Calculations with PW91 in GPAW give the maximum atomic spin moment and maximum gap near the Fermi level of the 8 point defects in crystals that contain oxygen shown in the table. The crystal structures were relaxed beforehand with PBE.

| crystal | crystal structure | defect | max. spin moment of an atom (μB) | max. gap near the Fermi level (eV) |
|---|---|---|---|---|
| BeO | wurtzite | Be vacancy, +2.4% biaxial strain in the (0001) plane, cell of 35 atoms | 0.241 | 6.63 |
| CsClO4 | F-43m | Cs vacancy, cell of 23 atoms | 0.050 | 5.50 |
| Li6Hf2O7 | C2/c | Y-doped, cell of 30 atoms | 0.146 | 4.28 |
| Zr3HfO8 | Amm2 | Li interstitial, cell of 25 atoms | 0.122 | 3.64 |
| Al3GaO6 | R3 | Hg-doped, cell of 40 atoms | 0.162 | 3.24 |
| Hf2SiSnO8 | I-4m2 | Hf vacancy (4-fold site), cell of 23 atoms | 0.320 | 2.70 |
| Li2TaNbO6 | R3 | Li-on-Nb antisite, cell of 40 atoms | 0.519 | 2.66 |
| GeSn3O8 | Pmm2 | Sn vacancy (site 6 of 6), cell of 23 atoms | 0.452 | 0.50 |

The maximum atomic spin moment is largest for the Li-on-Nb antisite in Li2TaNbO6 and smallest for the Cs vacancy in CsClO4, at 0.519 μB and 0.050 μB respectively. In general, the larger the maximum gap near the Fermi level, the smaller the maximum atomic spin moment, although the trend is not strict.

Compare the Be vacancy in BeO and the Li interstitial in Zr3HfO8: the maximum gap near the Fermi level is 6.63 eV for the Be vacancy in BeO and 3.64 eV for the Li interstitial in Zr3HfO8, so the Be vacancy in BeO has the larger maximum gap near the Fermi level. Its maximum atomic spin moment, however, is larger: 0.241 μB against 0.122 μB. The maximum gap near the Fermi level hardly separates the Hf vacancy in Hf2SiSnO8 (2.70 eV) from the Li-on-Nb antisite in Li2TaNbO6 (2.66 eV). The maximum atomic spin moment does: 0.320 μB against 0.519 μB.